**Crystals of space group Pmmm that contain bromine: minimum direct gap and lattice parameter a**

Using GPAW 26.7.0 at the PBE level, we obtain the minimum direct gap and lattice parameter a for 8 crystals of space group Pmmm that contain bromine. The table below summarizes them.

| crystal | minimum direct gap (eV) | a (Å) |
|---|---|---|
| CsKPdBr4 | 1.26 | 4.6543 |
| Cs2Sn2Br3Cl3 | 0.61 | 5.7657 |
| KLiPdBr4 | 0.90 | 4.0167 |
| Cs2Pb2I3Br3 | 1.39 | 5.9864 |
| Cs2Ge2I3Br3 | 0.55 | 5.6134 |
| Cs2Sn2I3Br3 | 0.40 | 5.8814 |
| KAgPdBr4 | 0.93 | 4.0272 |
| CsGeI2Br | 1.88 | 4.4776 |

Among these crystals, Cs2Pb2I3Br3 has the largest lattice parameter a, 5.9864 Å, and KLiPdBr4 the smallest, 4.0167 Å. The lattice parameter a does not follow the minimum direct gap in any evident way here. We see a steady rise in the lattice parameter a when a single element moves down its group: Cs2Ge2I3Br3 5.6134 Å, Cs2Sn2I3Br3 5.8814 Å, Cs2Pb2I3Br3 5.9864 Å.